Gathered in the table are 14 point defects in crystals that contain cobalt, together with their distance to the site's neighbours and change in volume per atom as calculated with MACE using MACE-MPA-0.

\begin{tabular}{lrrrr}
\hline
crystal & crystal structure & defect & mean distance to neighbours (Å) & change in volume (\%) \\
\hline
Al3CoPtRu & P4mm & Au-doped, cell of 24 atoms & 2.8022 & 1.21 \\
Al10CoMo & R-3 & Pt-doped, cell of 48 atoms & 2.7914 & 0.89 \\
CoNiCu & P3m1 & 25\% Mn & 2.5474 & 1.42 \\
Fe2CoNi & Pmmm & 25\% Pt & 2.6002 & 3.20 \\
CoSe2 & Pa-3 & 6.25\% Te & 2.5247 & 1.60 \\
Co2Cu3 & R-3m & 7.14\% Ni & 2.5353 & -0.02 \\
Al4CoNiPt2 & Amm2 & Rh-doped, +1.5\% biaxial strain in the (001) plane, cell of 32 atoms & 2.7747 & 0.47 \\
Co3IrSi4 & R3 & 16.7\% Ni & 2.5810 & 0.40 \\
Li2MnCoAs2 & P-4m2 & 12.5\% Sn & 2.7136 & 2.18 \\
CoP3 & Im-3 & 12.5\% Zn & 2.4289 & 2.53 \\
CoNiCu2 & Cm & Al-doped, cell of 24 atoms & 2.5473 & 0.60 \\
Co5Ni4 & I4/mmm & Fe-doped, cell of 27 atoms & 2.4907 & 0.28 \\
Fe6CoPt & P4/mmm & Au-doped, cell of 32 atoms & 2.5802 & 2.03 \\
ZrTiCoSi2 & I-4m2 & Mn-doped, cell of 25 atoms & 3.0697 & -0.56 \\
\hline
\end{tabular}

The largest change in volume per atom in the set belongs to Fe2CoNi with 25% Pt (3.20 %), and the smallest to Mn-doped ZrTiCoSi2 (-0.56 %). Knowing the distance to the site's neighbours of a crystal in this set says little about its change in volume per atom, since the two vary without any evident pattern. With almost matching distances to the site's neighbours of 2.6002 Å and 2.5810 Å, Fe2CoNi with 25% Pt and Co3IrSi4 with 16.7% Ni nonetheless differ distinctly in change in volume per atom (3.20 % versus 0.40 %).